Crystals that contain phosphorus: Young's modulus, volume per atom and bulk modulus

For 15 crystals that contain phosphorus I give here the Young's modulus, volume per atom and bulk modulus. The values come from my own calculations with PET-OMAD-S, run in UPET.

```
crystal,structure,Young's modulus (GPa),volume per atom (Å³),bulk modulus (GPa)
NbVAsP,Imm2,240.05,15.1,166
Al2Ga2PN3,Pmm2,191.33,12.8,150
CaTiPN,R3m,156.67,14.4,125
AlGa3SbP3,Pmm2,93.91,22.1,70
AlIn4P5,Cm,83.56,24.3,68
Al2AsP,P2_1/m,85.78,22.4,67
LiHgP,half-Heusler,79.49,18.5,60
Ga4Sb2AsP,R3m,76.87,24.8,57
Al2Ga2Sb3P,Amm2,73.39,26.5,56
Al3GaSb3P,Amm2,72.54,26.7,56
AlIn3Sb2P2,Pmm2,61.60,28.3,54
GaIn3Sb3P,Pmm2,57.42,30.6,47
In6Sb4AsP,P3m1,55.56,31.9,46
Mg3SbP,Pmm2,56.32,25.0,44
K4Ag2AsP,Amm2,31.94,28.1,22
```

Where one crystal has a higher Young's modulus than another, its volume per atom is usually smaller. Compare Al2AsP and LiHgP. Although the Young's modulus of Al2AsP (85.78 GPa) is higher than that of LiHgP (79.49 GPa), the volume per atom of Al2AsP (22.4 Å³) is larger than that of LiHgP (18.5 Å³). The volume per atom ranges from 12.8 Å³ for Al2Ga2PN3 to 31.9 Å³ for In6Sb4AsP.